### Films with (111) faces that contain platinum: work function and density of states near the Fermi level

Values of work function and density of states near the Fermi level were computed with PBE in VASP for 9 films with (111) faces that contain platinum. They are listed below. The crystal structures had been relaxed with PBEsol before these calculations.

| crystal | crystal structure | film | work function (eV) | DOS within 0.2 eV of the Fermi level (states/eV per atom) |
|---|---|---|---|---|
| Al2Pt(111) | antifluorite | 10.2 Å | 4.190 | 0.42 |
| Fe3Pt3Ge2(111) | – | 8 Å, Pt at the surface | 4.889 | 0.65 |
| Ni3Pt2Si4(111) | – | 9 Å, Pt at the surface | 5.068 | 0.44 |
| TiPt3(111) | Cu3Au type | 6.8 Å | 5.150 | 0.66 |
| ZnPt3(111) | Cu3Au type | 11.2 Å | 5.162 | 0.88 |
| MnPt3(111) | – | 9 Å, Mn at the surface | 5.198 | 0.96 |
| Mn2Ni3Pt3(111) | – | 8 Å, Pt at the surface | 5.319 | 2.19 |
| Fe2Ni3Pt3(111) | – | 8 Å, Pt at the surface | 5.335 | 0.76 |
| MnPt6Mo(111) | – | 9 Å, Mo at the surface | 5.402 | 0.79 |

There is a tendency for the work function to be larger in crystals whose density of states near the Fermi level is higher. ZnPt3(111) has a higher density of states near the Fermi level than Fe2Ni3Pt3(111) (0.88 states/eV per atom against 0.76 states/eV per atom), but its work function is smaller (5.162 eV against 5.335 eV).